Here we look at 13 crystals of two elements. The table shows their Fermi velocity and density of states near the Fermi level. We calculated these values with revPBE+D3(BJ), using CP2K 2026.2. Note the mean atomic mass in the table. It depends only on the formula and is not a calculation result.

| crystal | structure | mean atomic mass (u) | mean Fermi velocity (×10⁵ m/s) | DOS within 0.2 eV of the Fermi level (states/eV per atom) |
|---|---|---|---|---|
| TeSe | zinc blende | 103 | 4.7 | 0.98 |
| LaCu2 | P6/mmm | 89 | 5.4 | 0.61 |
| AlP | rock salt | 29 | 6.6 | 0.30 |
| LuB2 | P6/mmm | 66 | 6.9 | 0.28 |
| AlAs | rock salt | 51 | 7.6 | 0.37 |
| LaTe | rock salt | 133 | 8.2 | 0.58 |
| InSb | Pmmn | 118 | 8.3 | 0.57 |
| BN | WC type | 12 | 8.9 | 0.21 |
| AlSb | rock salt | 74 | 9.1 | 0.52 |
| Ag3Au | Cu3Au type | 130 | 11.0 | 0.25 |
| InAg3 | Cu3Au type | 110 | 12.7 | 0.28 |
| ZnAg | CsCl type | 87 | 14.4 | 0.23 |
| ZnAg | P4/mmm | 87 | 14.6 | 0.24 |

Which crystal has the highest Fermi velocity? The answer is ZnAg (P4/mmm), with 14.6 ×10⁵ m/s. The lowest Fermi velocity is found for TeSe, with 4.7 ×10⁵ m/s. The Fermi velocity and the density of states near the Fermi level tend to move in opposite directions. Where the Fermi velocity is higher, the density of states near the Fermi level is usually lower. A few crystals may not follow this. Be careful with this trend. For AlSb, the Fermi velocity is 9.1 ×10⁵ m/s and the density of states near the Fermi level is 0.52 states/eV per atom. For LuB2, the Fermi velocity is 6.9 ×10⁵ m/s and the density of states near the Fermi level is 0.28 states/eV per atom. Here the higher Fermi velocity comes with a density of states near the Fermi level that is higher.